## Calculated distance to the site's neighbours and density of states near the Fermi level for point defects in crystals that contain carbon

The table lists distance to the site's neighbours and density of states near the Fermi level for 18 point defects in crystals that contain carbon. I calculated every value with PBEsol, running Quantum ESPRESSO.

\begin{tabular}{lrrrr}
\hline
crystal & crystal structure & defect & mean distance to neighbours (Å) & DOS within 0.4 eV of the Fermi level (states/eV per atom) \\
\hline
LiC6 & P6/mmm & 5.56\% B & 1.49 & 0.148 \\
VMnCS & P3m1 & 25\% N & 2.10 & 0.698 \\
Ti8Al4CN3 & P-3m1 & 16.7\% O & 2.10 & 0.445 \\
Si7C & P-4m2 & B-doped, cell of 32 atoms & 2.12 & 0.130 \\
SnGeSiC & P3m1 & As-doped, cell of 36 atoms & 2.17 & 0.142 \\
Ti7CN6 & R-3m & 5.56\% O & 2.21 & 0.380 \\
HfMoC & P31m & B-doped, cell of 27 atoms & 2.23 & 0.542 \\
Ti5CN4 & R-3m & 20\% Zr & 2.23 & 0.356 \\
Ti4CN3 & Cmmm & 16.7\% F & 2.27 & 0.356 \\
Hf3TiC2N2 & R3m & 16.7\% Zr & 2.28 & 0.260 \\
W2C & P-31m & S-doped, cell of 27 atoms & 2.29 & 0.579 \\
Zr4TiCN4 & Immm & 25\% O & 2.30 & 0.393 \\
Zr6CN5 & Cmmm & 20\% O & 2.31 & 0.336 \\
Hf2Ta3C5 & R-3m & 20\% O & 2.32 & 0.349 \\
NbMoCN & P3m1 & P-doped, cell of 36 atoms & 2.35 & 0.315 \\
Zr4Al2CN & P-3m1 & H-doped, cell of 32 atoms & 2.35 & 0.463 \\
ZrNb3C4 & R-3m & P-doped, cell of 32 atoms & 2.41 & 0.309 \\
Hf2HC & R-3m & P-doped, cell of 28 atoms & 2.43 & 0.437 \\
\hline
\end{tabular}

In terms of density of states near the Fermi level, the range runs from 0.130 states/eV per atom for B-doped Si7C up to 0.698 states/eV per atom for VMnCS with 25% N. No clear link shows up between the distance to the site's neighbours and the density of states near the Fermi level in this set. For VMnCS with 25% N and B-doped Si7C, a similar distance to the site's neighbours (2.10 Å, 2.12 Å) goes with a clearly different density of states near the Fermi level (0.698 states/eV per atom, 0.130 states/eV per atom).